Listed here are 11 single layers together with their mean nearest-neighbour distance and in-plane Young's modulus. All values were obtained from PET-OMat-S calculations carried out in UPET.

| crystal | mean nearest-neighbour distance (Å) | in-plane Young's modulus (N/m) |
|---|---|---|
| PbBr2 | 3.0814 | 14.28 |
| SbTeCl | 2.9238 | 29.13 |
| Sb | 2.8895 | 27.19 |
| CrTe2 | 2.7058 | 23.18 |
| CoBr2 | 2.5959 | 32.90 |
| SbBrO | 2.5676 | 86.92 |
| V2TeSe3 | 2.5386 | 59.93 |
| As | 2.5121 | 46.17 |
| ReSeS | 2.4396 | 45.78 |
| Li3Ga2InS6 | 2.3738 | 37.54 |
| CuSnO2 | 2.0251 | 58.46 |

Among these crystals, SbBrO shows the highest in-plane Young's modulus (86.92 N/m), while PbBr2 shows the lowest (14.28 N/m). Crystals with a larger mean nearest-neighbour distance generally have a lower in-plane Young's modulus. The tendency does not hold for SbBrO and Li3Ga2InS6: SbBrO has the larger mean nearest-neighbour distance of the two, 2.5676 Å against 2.3738 Å, but its in-plane Young's modulus, 86.92 N/m, is higher than that of Li3Ga2InS6, 37.54 N/m. In terms of mean nearest-neighbour distance, CoBr2 (2.5959 Å) and SbBrO (2.5676 Å) are almost indistinguishable. Their in-plane Young's modulus, however, is 32.90 N/m and 86.92 N/m respectively.